## Computed Debye temperature, elastic constant C11, minimum optical phonon frequency and shear modulus for crystals of space group I-4m2

Listed below are 7 crystals of space group I-4m2 together with their Debye temperature, elastic constant C11, minimum optical phonon frequency and shear modulus. These quantities were computed at the PET-OMat-S level, and UPET was used for all calculations.

```
crystal,elastic Debye temperature (K),C11 (GPa),min. optical phonon at Γ (cm⁻¹),shear modulus (GPa)
TiNbCoSi2,467.6,268.32,83,68.43
Al2CuAsS2,390.6,137.07,78,36.02
CdCo4O5,318.2,177.35,59,26.95
Al5Sb3As2,311.4,102.97,55,31.71
Al2CuAsTe2,272.4,100.62,54,28.00
In5As4N,246.3,98.89,40,27.23
Zn2HgSe2S,230.5,89.25,33,23.80
```

Among the crystals considered, TiNbCoSi2 has the highest minimum optical phonon frequency, at 83 cm⁻¹, while the lowest minimum optical phonon frequency, 33 cm⁻¹, is obtained for Zn2HgSe2S. The sequence obtained by sorting on the Debye temperature is identical to that obtained by sorting on the minimum optical phonon frequency.